### Computed minimum direct gaps of crystals that contain cadmium

The table lists the minimum direct gaps of 10 crystals that contain cadmium, calculated with PBEsol in PySCF. The geometries used here come from an earlier relaxation with r2SCAN. The mean atomic mass is given by the composition alone and requires no calculation of the crystal.

| crystal | mean atomic mass (u) | minimum direct gap (eV) |
|---|---|---|
| Cd4SeS3 (P3m1) | 78 | 0.6 |
| CdSe (wurtzite) | 96 | 0.4 |
| CdS (zinc blende) | 72 | 0.9 |
| ZnCdSeS (P3m1) | 72 | 0.6 |
| Cd3Se2S (Cmc2_1) | 88 | 0.6 |
| KCdF3 (cubic perovskite) | 42 | 4.7 |
| CsCdAs3O6 (R3) | 51 | 2.6 |
| Cd2SeS (P3m1) | 84 | 0.6 |
| Cd2SeS (P6_3mc) | 84 | 0.5 |
| Cd2TeSe (P-4m2) | 108 | 0.3 |

- The minimum direct gap ranges from 0.3 eV for Cd2TeSe to 4.7 eV for KCdF3.
- Where the minimum direct gap is larger, the mean atomic mass is usually lower.
- Take Cd3Se2S and Cd2SeS (P6_3mc). The minimum direct gap of Cd3Se2S is larger, 0.6 eV against 0.5 eV, but its mean atomic mass, 88 u, is higher than that of Cd2SeS (P6_3mc), 84 u.
- A mean minimum direct gap of 0.5 eV applies to the 7 crystals that contain selenium, while the rest average 2.7 eV.